For 9 crystals of four elements, we calculate the maximum zone-centre phonon frequency without LO shift and volume per atom with PBE, running the calculations in Quantum ESPRESSO, and collect the results in the table below.

```
crystal      structure  max. phonon at Γ, no LO shift (cm⁻¹)  volume per atom (Å³)
HfAl2PbO6       P4/mmm                                822.64                  10.4
Li2Mg2Pb2O5      P-3m1                                584.06                  12.2
K2NaAlF6         Fm-3m                                551.90                  14.1
Ba2CaMoO6        Fm-3m                                775.25                  15.1
RbNaTiF6         F-43m                                573.17                  17.1
HfPbSO2         P4/mmm                                454.30                  17.7
GaInAsN           P3m1                                563.14                  19.6
MgZn2HgSe4        Pmm2                                293.03                  26.0
RbPbIBr2        P4/mmm                                 86.34                  45.7
```

The table shows an opposing tendency: a larger volume per atom usually goes with a lower maximum zone-centre phonon frequency without LO shift. The trend does not hold for RbNaTiF6 and K2NaAlF6. The volume per atom of RbNaTiF6 (17.1 Å³) exceeds that of K2NaAlF6 (14.1 Å³), while the maximum zone-centre phonon frequency without LO shift of RbNaTiF6 (573.17 cm⁻¹) is higher than the 551.90 cm⁻¹ of K2NaAlF6. The mean volume per atom reaches 13.8 Å³ in the 4 crystals that contain oxygen and 24.5 Å³ in the remaining crystals. Between HfAl2PbO6, at 10.4 Å³, and RbPbIBr2, at 45.7 Å³, lie the volumes per atom of all the other crystals. Whether every one of these crystals can be made is a question such calculations leave open. Some exist only on paper.